For 16 crystals that contain titanium, the density and volume per atom were calculated in UPET with PET-OMAD-S, and the table collects the results. The mean atomic mass followed directly from the chemical formula.

| crystal | density (g/cm³) | volume per atom (Å³) | mean atomic mass (u) |
|---|---|---|---|
| TiCdSb2 (R3m) | 6.44 | 26.0 | 101 |
| TiGeSnC (Pmm2) | 5.48 | 19.0 | 63 |
| NaTiS2 (R-3m) | 3.19 | 17.5 | 34 |
| TiAlMo2 (P4/mmm) | 7.23 | 15.3 | 67 |
| Ti3Mo3Si5 (Cm) | 5.81 | 14.9 | 52 |
| Ti2SiGe (Immm) | 5.51 | 14.8 | 49 |
| TiNbAl3IrRu4 (Amm2) | 9.75 | 13.9 | 82 |
| TiNbMoSi6 (P2) | 5.42 | 13.8 | 45 |
| Ti2BeRu (P4/mmm) | 6.33 | 13.5 | 51 |
| TiSi2GeN4O2 (P1) | 3.26 | 13.5 | 26 |
| TiMo2Si6 (C222) | 5.63 | 13.4 | 45 |
| TiMn2 (P6_3/mmc) | 7.18 | 12.2 | 53 |
| Hf3TiO8 (Immm) | 8.31 | 11.8 | 59 |
| LiTi2BiO6 (P4/mmm) | 5.95 | 11.4 | 41 |
| ZrTiH2 (Pmmm) | 5.20 | 11.3 | 35 |
| TiMoCN (P3m1) | 7.05 | 10.0 | 42 |

The density ranged from 3.19 g/cm³ for NaTiS2 to 9.75 g/cm³ for TiNbAl3IrRu4. Where the mean atomic mass was higher, the density was usually higher too.

TiGeSnC and TiMoCN went against this. TiGeSnC had the higher mean atomic mass, 63 u against 42 u, but its density, 5.48 g/cm³, was lower than the 7.05 g/cm³ of TiMoCN. Although the atoms of TiGeSnC were heavier, its volume per atom of 19.0 Å³, against 10.0 Å³ for TiMoCN, made it the less dense of the two. Across the table, the 3 crystals that contain germanium had a mean density of 4.75 g/cm³, and the others one of 6.42 g/cm³.